The minimum direct gap, effective electron mass, density and effective hole mass of crystals of space group C2 that contain oxygen, as calculated

Here are 13 crystals of space group C2 that contain oxygen with their minimum direct gap, effective electron mass, density and effective hole mass, calculated with r2SCAN using the unnamed plane-wave code.

| crystal | minimum direct gap (eV) | electron mass (mₑ) | density (g/cm³) | hole mass (mₑ) |
|---|---|---|---|---|
| Li4GeCO6 | 5.2 | 1.301 | 3.0 | 2.3 |
| Si2GeCO8 | 5.5 | 0.590 | 3.2 | 2.6 |
| Si2GeSnO8 | 4.2 | 0.598 | 3.4 | 3.4 |
| ScAlSi2O7 | 5.3 | 2.160 | 3.5 | 2.5 |
| SiGe3O8 | 4.6 | 0.492 | 3.6 | 2.7 |
| Na3LiNb4O12 | 4.3 | 3.044 | 3.9 | 3.3 |
| ScGaSi2O7 | 4.9 | 0.781 | 3.9 | 2.2 |
| GeC2O6 | 5.7 | 0.761 | 4.0 | 2.0 |
| ScInSi2O7 | 4.3 | 0.552 | 4.2 | 2.4 |
| Ge2CO6 | 4.7 | 0.517 | 4.2 | 3.5 |
| Rb2Ag2SiGeO6 | 2.0 | 0.414 | 5.0 | 1.2 |
| CdSi2SnO7 | 3.8 | 0.381 | 5.1 | 1.8 |
| Cs2Ag2SiGeO6 | 2.1 | 0.426 | 5.3 | 1.2 |

There is a tendency for a larger effective electron mass to come with a lower density. Na3LiNb4O12 and Si2GeCO8 go the other way. The effective electron mass is 3.044 mₑ for Na3LiNb4O12 and 0.590 mₑ for Si2GeCO8, so larger for Na3LiNb4O12, but the density of Na3LiNb4O12 is higher, 3.9 g/cm³ against 3.2 g/cm³. Looking at density, Cs2Ag2SiGeO6 comes out highest at 5.3 g/cm³ and Li4GeCO6 lowest at 3.0 g/cm³.